### Computed density and volume per atom of crystals of three elements

Listed: 15 crystals of three elements, with their density and volume per atom from PBE calculations in VASP. The mean atomic mass is not a calculated result. It follows from the formula.

```
crystal  structure  mean atomic mass (u)  density (g/cm³)  volume per atom (Å³)
PrRh3H        R-3m                    90             6.82                 21.95
SrAg2B2       C2/m                    65             6.10                 17.70
ScAl3N3      P-3m1                    24             2.03                 19.66
PrYSe3        R-3c                    93             4.77                 32.51
RbTlS         P3m1                   107             4.90                 36.37
HfMoTe6         Pm                   130             7.25                 29.76
Ca2PbB      P4/mmm                    75             5.05                 24.53
LuAl3N4      Pm-3m                    39             6.36                 10.18
TaSi5B2     I4/mmm                    43             4.12                 17.27
ZrNbGe2     P4/mmm                    82             7.07                 19.33
Hf3NbO        R-3m                   129             8.76                 24.42
InTlTe       P-6m2                   149             7.38                 33.51
NaCuH4      P4/mmm                    15             2.98                  8.40
ZrTa2N4       Pmma                    73             9.88                 12.23
MgSnO2       P-4m2                    44             4.57                 15.89
```

In most cases, the crystal with the larger volume per atom also has the higher mean atomic mass. Counterexample: ScAl3N3 and ZrTa2N4. Volume per atom: 19.66 Å³ and 12.23 Å³. Mean atomic mass: 24 u and 73 u. So ScAl3N3 has the larger volume per atom and yet the lower mean atomic mass. Similar volume per atom, different mean atomic mass: Ca2PbB has 24.53 Å³ and 75 u, Hf3NbO has 24.42 Å³ and 129 u. The 3 crystals that contain nitrogen have a mean volume per atom of 14.02 Å³, the others one of 23.47 Å³. The largest volume per atom belongs to RbTlS, at 36.37 Å³. The smallest belongs to NaCuH4, at 8.40 Å³.